Summary of ionisation energy, band gap and surface energy for films that contain germanium

Listed below are 11 films that contain germanium together with their ionisation energy, band gap and surface energy. These values were obtained from PBE calculations in VASP.

```
crystal	crystal structure	film	ionisation energy (eV)	band gap (eV)	surface energy (J/m²)
Ge2Sn3C(11-20)	P3m1	4.1 Å	4.5	0.42	0.4
Sc2GeTe3Se(100)	Imm2	14.5 Å	4.8	0.51	0.1
Ge2N2O(110)	Imm2	5.9 Å	6.4	1.39	1.4
GeSnTeS(010)	Cm	4.2 Å	4.9	1.07	0.2
GeO2(100)	Pbcn	6.6 Å	8.4	1.88	1.3
SnGeSiC(11-20)	P3m1	3.7 Å	4.7	0.75	0.7
GeSnO4(010)	P2_1/c	9.9 Å	7.6	0.98	1.1
LiGeBO4(100)	I-4	11.4 Å	7.2	3.39	1.4
SiGeO4(010)	P2_1/c	6.6 Å	8.5	2.85	0.8
Mg2Ge(111)	antifluorite	14.8 Å	3.3	0.43	0.6
MgGeO3(001)	C2/c	5.1 Å	6.3	2.65	1.0
```

A tendency is apparent: where the band gap is larger, the ionisation energy is usually higher as well. This does not hold for MgGeO3(001) and GeSnO4(010). The band gap is 2.65 eV for MgGeO3(001) and 0.98 eV for GeSnO4(010), whereas the ionisation energy is 6.3 eV for MgGeO3(001) and 7.6 eV for GeSnO4(010), so that the ionisation energy of MgGeO3(001) is lower. At 3.39 eV, the band gap of LiGeBO4(100) is the largest in this set. That of Ge2Sn3C(11-20), at 0.42 eV, is the smallest.